Calculated band gap, refractive index, static permittivity and density for 7 crystals that contain bromine are tabulated here. Method: PBEsol, program: VASP 6.6.1.

| crystal | structure | band gap (eV) | long-wavelength refractive index | static relative permittivity | density (g/cm³) |
|---|---|---|---|---|---|
| Na3AgBr4 | Pm-3m | 1.1 | 2.0 | 10 | 4.2 |
| Cs4I3Br | Im-3m | 3.9 | 1.8 | 10 | 4.7 |
| Cs3RbI2Br2 | I4mm | 3.6 | 1.8 | 8 | 4.5 |
| Rb2SnBr2Cl4 | I4/mmm | 1.8 | 1.8 | 9 | 3.6 |
| RbBr | CsCl type | 4.0 | 1.7 | 8 | 4.1 |
| KBr | CsCl type | 3.9 | 1.7 | 9 | 3.2 |
| KBrO3 | P2_1/m | 4.2 | 1.6 | 6 | 3.0 |

Of all entries, KBrO3 has the largest band gap at 4.2 eV, while Na3AgBr4 has the smallest at 1.1 eV. Where the band gap is larger, the refractive index is lower in most cases.